Copper vacancies: computed defect formation energy, maximum shift of a host atom and outward shift of the neighbours

Listed below are the defect formation energy, maximum shift of a host atom and outward shift of the neighbours of 10 copper vacancies. The values were calculated with MACE at the MACE-MPA-0 level.

| crystal | crystal structure | defect | defect formation energy (eV) | max. shift of a host atom (Å) | mean outward shift of neighbours (Å) |
|---|---|---|---|---|---|
| Ba2YCu3O8 | P4/mmm | Cu vacancy (6-fold site), cell of 27 atoms | 3.263 | 0.27 | 0.18 |
| Ba2CuHgO4 | P4/mmm | Cu vacancy, cell of 31 atoms | 0.929 | 0.13 | 0.13 |
| AlGaCu2O4 | P-3m1 | Cu vacancy, −1.2% biaxial strain in the (0001) plane, cell of 31 atoms | 0.707 | 0.05 | 0.03 |
| AlCu | R-3m | Cu vacancy, cell of 31 atoms | 0.572 | 0.06 | 0.00 |
| In3Cu8Sn | R3m | Cu vacancy (site 1 of 4), cell of 35 atoms | 0.645 | 0.04 | -0.02 |
| Al2CuIr | Cmme | Cu vacancy, cell of 31 atoms | 0.910 | 0.07 | -0.04 |
| AlGaCu2S4 | I-4 | Cu vacancy (site 2 of 2), cell of 31 atoms | 0.503 | 0.09 | -0.06 |
| Cu3SbTe4 | I-42m | Cu vacancy (site 1 of 2), cell of 39 atoms | 0.442 | 0.06 | -0.06 |
| CaLaCu4Ge4 | C2/m | Cu vacancy (site 2 of 2), cell of 29 atoms | 0.730 | 0.13 | -0.09 |
| NiCuPt | half-Heusler | Cu vacancy, cell of 23 atoms | -0.851 | 0.65 | -0.24 |

A higher defect formation energy is generally accompanied by a larger outward shift of the neighbours, although the trend is not strict. An exception is provided by the Cu vacancy in CaLaCu4Ge4 and the Cu vacancy in AlCu: the Cu vacancy in CaLaCu4Ge4 has the higher defect formation energy (0.730 eV against 0.572 eV), yet its outward shift of the neighbours is smaller (-0.09 Å against 0.00 Å). The mean outward shift of the neighbours is 0.11 Å for the 3 members that contain oxygen and -0.07 Å for the remainder of the set. The outward shifts of the neighbours range from -0.24 Å for the Cu vacancy in NiCuPt to 0.18 Å for the Cu vacancy in Ba2YCu3O8.